### Data on crystals of space group R-3m: minimum direct gap and volume per atom

Listed here are 8 crystals of space group R-3m together with their minimum direct gap and volume per atom, which were computed with RPBE using VASP.

```
crystal,minimum direct gap (eV),volume per atom (Å³)
Pb7Se3S4,0.7,29.4
RbYS2,3.1,28.9
YTlS2,2.7,27.7
NaYS2,3.2,23.9
YAgS2,2.4,22.6
ScInN2,2.2,12.6
ScGaN2,2.5,10.9
MgO2,2.3,10.7
```

The minimum direct gap and the volume per atom show no clear relation to each other in this table. The volume per atom ranges from 10.7 Å³ for MgO2 up to 29.4 Å³ for Pb7Se3S4. Among the 5 crystals that contain sulfur, the volume per atom averages 26.5 Å³, whereas the others give a mean of 11.4 Å³.